This section looks at 9 crystals of space group P2/m that contain sulfur. For each of them, the lattice parameter b, formation energy and mean nearest-neighbour distance were calculated with SevenNet-l3i5, using SevenNet.

| crystal | b (Å) | formation energy (eV/atom) | mean nearest-neighbour distance (Å) |
|---|---|---|---|
| ZnHgPb6S8 | 4.29 | -0.469 | 2.66 |
| Cd6Se5S | 4.04 | -0.482 | 2.82 |
| ZrCrAgS4 | 3.62 | -0.901 | 2.50 |
| ReMoC2S2 | 3.02 | 0.455 | 2.17 |
| Bi4S3O3 | 3.80 | -0.572 | 2.53 |
| LiScTaS4 | 3.56 | -1.388 | 2.51 |
| Sn6Se5S | 4.26 | -0.426 | 2.99 |
| Ge6Se5S | 4.00 | -0.203 | 2.81 |
| NiCuSe2S2 | 3.73 | -0.152 | 2.29 |

When the crystals are compared, those with a larger lattice parameter b usually also show a larger mean nearest-neighbour distance, though there may be exceptions. ZnHgPb6S8 departs from this tendency: its lattice parameter b is larger than that of Cd6Se5S (4.29 Å against 4.04 Å), yet its mean nearest-neighbour distance is smaller (2.66 Å against 2.82 Å). The same kind of deviation appears for NiCuSe2S2 and LiScTaS4. The lattice parameter b of NiCuSe2S2 is larger (3.73 Å against 3.56 Å), while its mean nearest-neighbour distance, 2.29 Å, is smaller than the value of 2.51 Å for LiScTaS4. Looking at the mean nearest-neighbour distance, the two ends of the range are Sn6Se5S with 2.99 Å and ReMoC2S2 with 2.17 Å.